**Crystals of space group P3m1 that contain nitrogen: lattice parameter c, volume per atom and band gap**

Included here are 9 crystals of space group P3m1 that contain nitrogen, each with its lattice parameter c, volume per atom and band gap. The calculations were carried out in VASP 6.6.1 at the vdW-DF-cx level.

```
crystal  c (Å)  volume per atom (Å³)  band gap (eV)
GaAlN2   5.107                  11.0          2.850
ScGaN2   5.242                  12.9          2.140
InAlN2   5.470                  13.0          0.922
YGaN2    5.458                  14.7          0.888
InBN2    5.208                  10.5          0.767
GaInN2   5.519                  13.5          0.284
WMoN2    6.362                  11.6          0.000
AlWN2    5.793                  11.1          0.000
TaWN2    6.214                  12.3          0.000
```

For ScGaN2 and InBN2, the lattice parameter c is much the same, 5.242 Å as against 5.208 Å. The band gap is not: 2.140 eV for ScGaN2 and 0.767 eV for InBN2. There is a broad tendency for a larger lattice parameter c to go with a smaller band gap. The trend does not hold for InAlN2 and InBN2. Although InAlN2 has the larger lattice parameter c of the two (5.470 Å versus 5.208 Å), its band gap of 0.922 eV is larger than that of InBN2 (0.767 eV). Of the crystals in the table, 3 contain tungsten. Their mean band gap is 0.000 eV, whereas the others average 1.308 eV.